Listed are 15 crystals of space group P3m1 that contain carbon with their density and lattice parameter a, as calculated with SCAN in VASP 6.6.1. Unlike the other quantities, the mean atomic mass is taken from the formula rather than calculated.

```
crystal    density (g/cm³)  mean atomic mass (u)  a (Å)
ZrSi4C5                3.8                    26   3.16
GePb2C                 8.3                   125   4.10
HfSi4GeC6              5.3                    36   3.17
Si4GeC5                3.8                    25   3.10
ZrWC                  11.1                    96   3.13
Ge5PbC2                6.9                    74   3.30
Si3Ge2C                3.8                    40   3.66
ZrSiC2                 4.5                    36   3.37
Ge2Pb5C3               8.5                   122   3.77
Ge2Sn5C3               6.1                    77   3.60
Sn5C                   5.9                   101   4.27
GeSn2C                 6.1                    81   3.94
Si5C                   2.5                    25   3.59
Ge5C                   5.4                    63   3.79
Si5Ge2C3               3.9                    32   3.06
```

Among these crystals the density is highest for ZrWC (11.1 g/cm³) and lowest for Si5C (2.5 g/cm³). The mean atomic mass broadly follows the density: crystals whose density is higher mostly have a higher mean atomic mass.

Although the density of Ge5PbC2 is higher than that of Sn5C (6.9 g/cm³ against 5.9 g/cm³), its mean atomic mass is lower (74 u against 101 u). Sn5C is less dense than Ge5PbC2 despite its heavier atoms, because they take up more room, with a volume per atom of 28.63 Å³ against 17.79 Å³. ZrWC and GePb2C also depart from the tendency: ZrWC has the higher density (11.1 g/cm³ against 8.3 g/cm³), yet its mean atomic mass is lower (96 u against 125 u). Although the atoms of GePb2C are heavier than those of ZrWC, each occupies 25.10 Å³ against 14.28 Å³, which makes GePb2C the less dense crystal. Crystals that contain silicon, 7 in number, average a density of 3.9 g/cm³, the others 7.3 g/cm³.